Results for crystals of space group P-3m1 that contain oxygen: minimum direct gaps

The table lists the minimum direct gaps of 17 crystals of space group P-3m1 that contain oxygen, calculated with G0W0@PBE in VASP 6.6.1. The crystal structures had been relaxed beforehand with PBEsol. Unlike the other values, the mean atomic mass was not calculated but taken from the formula.

| crystal | mean atomic mass (u) | minimum direct gap (eV) |
|---|---|---|
| ZrHf2O6 | 60.5 | 5.190 |
| Hf2TiO6 | 55.6 | 3.587 |
| Y2GaInO6 | 45.8 | 2.316 |
| YGa2InO6 | 43.9 | 3.686 |
| ScInCu2O4 | 43.9 | 2.217 |
| ScGaCu2O4 | 38.2 | 2.861 |
| Li2InRhO4 | 37.0 | 1.229 |
| Na2ScInO4 | 33.7 | 2.408 |
| LaScAl2O6 | 33.4 | 5.652 |
| KAlMo2O8 | 32.2 | 6.526 |
| Li2GaRhO4 | 31.3 | 1.617 |
| Li2ScInO4 | 29.7 | 3.870 |
| NaCoO2 | 28.5 | 2.036 |
| YScAl2O6 | 28.4 | 6.155 |
| Li2ScRhO4 | 28.2 | 2.361 |
| ScAl2GaO6 | 26.5 | 5.425 |
| Li2AlRhO4 | 26.0 | 2.480 |

The minimum direct gap is largest for KAlMo2O8, with 6.526 eV, and smallest for Li2InRhO4, with 1.229 eV. The mean atomic mass and the minimum direct gap do not appear to be related in any clear way here. For YScAl2O6 (28.4 u) and Li2ScRhO4 (28.2 u), the mean atomic mass is nearly the same, whereas the minimum direct gap is 6.155 eV for the former and 2.361 eV for the latter.